### Minimum direct gap and effective hole mass of crystals that contain arsenic

This table holds calculated minimum direct gap and effective hole mass for 19 crystals that contain arsenic. The method was WC, run in GPAW. Before these calculations, each crystal structure had been relaxed with PBEsol. Mean atomic mass comes from the chemical formula alone. No calculation was needed for it.

| crystal | minimum direct gap (eV) | hole mass (mₑ) | mean atomic mass (u) |
|---|---|---|---|
| Al5AsP4 (I-4) | 1.823 | 0.326 | 33.37 |
| Al2Ga3AsP4 (Cm) | 1.757 | 0.261 | 46.20 |
| Al2GaAsP2 (I-4m2) | 1.623 | 0.256 | 43.43 |
| Ga5AsP4 (I-4) | 1.551 | 0.185 | 54.74 |
| VPb2AsO6 (Amm2) | 1.435 | 0.576 | 63.63 |
| Si2As2O (Cmc2_1) | 1.214 | 0.603 | 44.40 |
| Al2BAsP2 (P3m1) | 1.200 | 0.280 | 33.61 |
| Sr4As2O (I4/mmm) | 1.179 | 0.348 | 73.76 |
| Al2GaAs3 (P3m1) | 1.058 | 0.164 | 58.08 |
| Al2InAsP2 (P3m1) | 1.039 | 0.219 | 50.94 |
| Ga2AsCl (Pmn2_1) | 0.982 | 0.623 | 62.45 |
| Al4SbAs2P (Pm) | 0.895 | 0.277 | 51.31 |
| Al2GaSb2As (Cm) | 0.858 | 0.141 | 73.69 |
| B4Sb2AsP (I-42m) | 0.819 | 0.236 | 49.08 |
| Al2InSb2As (Cm) | 0.529 | 0.121 | 81.20 |
| AlIn2As2P (P3m1) | 0.441 | 0.097 | 72.91 |
| AlGaInAs3 (Imm2) | 0.441 | 0.083 | 72.72 |
| Ga2InAs2P (I-4m2) | 0.355 | 0.068 | 72.51 |
| In5AsP4 (I-4) | 0.340 | 0.073 | 77.29 |

The effective hole mass ranges from 0.068 mₑ for Ga2InAs2P to 0.623 mₑ for Ga2AsCl. On the whole, a crystal with a larger effective hole mass also has a larger minimum direct gap. This is a tendency, not a law.

Compare Ga2AsCl and Al2GaAsP2. Ga2AsCl has the larger effective hole mass, 0.623 mₑ against 0.256 mₑ. But its minimum direct gap, 0.982 eV, is smaller than the 1.623 eV of Al2GaAsP2. The mean effective hole mass is 0.509 mₑ for the 3 crystals that contain oxygen, and 0.213 mₑ for the rest.